### Table of density and volume per atom for crystals of space group I4/mcm

Using LAMMPS with rigid-ion Morse, I obtained density and volume per atom for 14 crystals of space group I4/mcm. These are listed in the table. Unlike the other values, the mean atomic mass follows from the formula alone.

```
crystal  density (g/cm³)  volume per atom (Å³)  mean atomic mass (u)
CaTiO3               4.0                 11.28                 27.19
MgGeO3               4.9                  9.77                 28.99
CaZrO3               4.5                 13.35                 35.86
MgSnO3               5.3                 11.94                 38.20
ZrZnO3               5.3                 12.89                 40.92
CaSnO3               5.5                 12.55                 41.36
SrZrO3               5.3                 14.12                 45.37
ZnSnO3               6.4                 11.96                 46.42
SrSnO3               6.3                 13.38                 50.87
BaZrO3               6.2                 14.78                 55.31
Ba3SiO5              5.6                 16.99                 57.79
Ba3TiO5              5.5                 18.00                 59.98
BaSnO3               7.2                 14.04                 60.81
Ba3GeO5              5.9                 17.64                 62.73
```

On the whole, a larger volume per atom goes with a higher mean atomic mass in this table. CaZrO3 and ZnSnO3 are an exception. CaZrO3 has the larger volume per atom (13.35 Å³ against 11.96 Å³). Yet its mean atomic mass is lower, at 35.86 u against 46.42 u. Down the group, the volume per atom grows from one member to the next: MgSnO3 11.94 Å³, CaSnO3 12.55 Å³, SrSnO3 13.38 Å³, BaSnO3 14.04 Å³.